## Calculated mean nearest-neighbour distance, density and formation energy for crystals that contain zinc

Below are the mean nearest-neighbour distance, density and formation energy of 10 crystals that contain zinc. All values were calculated with MACE-MPA-0 in MACE 0.3.16.

| crystal | structure | mean nearest-neighbour distance (Å) | density (g/cm³) | formation energy (eV/atom) |
|---|---|---|---|---|
| Zn2HgS3 | I2_12_12_1 | 2.4387 | 5.9 | −0.41 |
| Zn3AgSbO6 | R-3c | 1.9781 | 6.1 | −1.21 |
| Mg3Zn5O8 | P3m1 | 1.9959 | 4.5 | −2.02 |
| ZnHgPb6Se8 | P2/m | 2.7813 | 7.4 | −0.49 |
| Mg7Zn | P-6m2 | 3.0961 | 2.3 | 0.00 |
| ZnCu2SiTe4 | Aem2 | 2.5761 | 5.4 | −0.14 |
| ZnCo3Ni3Pd | P4mm | 2.5078 | 9.2 | −0.03 |
| ZnPb | CsCl type | 3.1644 | 9.3 | 0.17 |
| Zn2CdS3 | I-4m2 | 2.4021 | 4.3 | −0.75 |
| Mg2ZnSi3N6 | Cm | 1.7921 | 3.6 | −0.78 |

The mean nearest-neighbour distance ranges from 1.7921 Å for Mg2ZnSi3N6 to 3.1644 Å for ZnPb. Crystals with a higher formation energy mostly have a larger mean nearest-neighbour distance as well. Compared with ZnHgPb6Se8, ZnCo3Ni3Pd has a higher formation energy (−0.03 eV/atom against −0.49 eV/atom) but a smaller mean nearest-neighbour distance (2.5078 Å against 2.7813 Å), which runs against the trend. The tendency also fails for Mg2ZnSi3N6 and Mg3Zn5O8. Although Mg2ZnSi3N6 has the higher formation energy, −0.78 eV/atom against −2.02 eV/atom for Mg3Zn5O8, its mean nearest-neighbour distance of 1.7921 Å is smaller than that of Mg3Zn5O8, which is 1.9959 Å.

The results say nothing about whether each crystal can be made. Some of them have been described only on paper.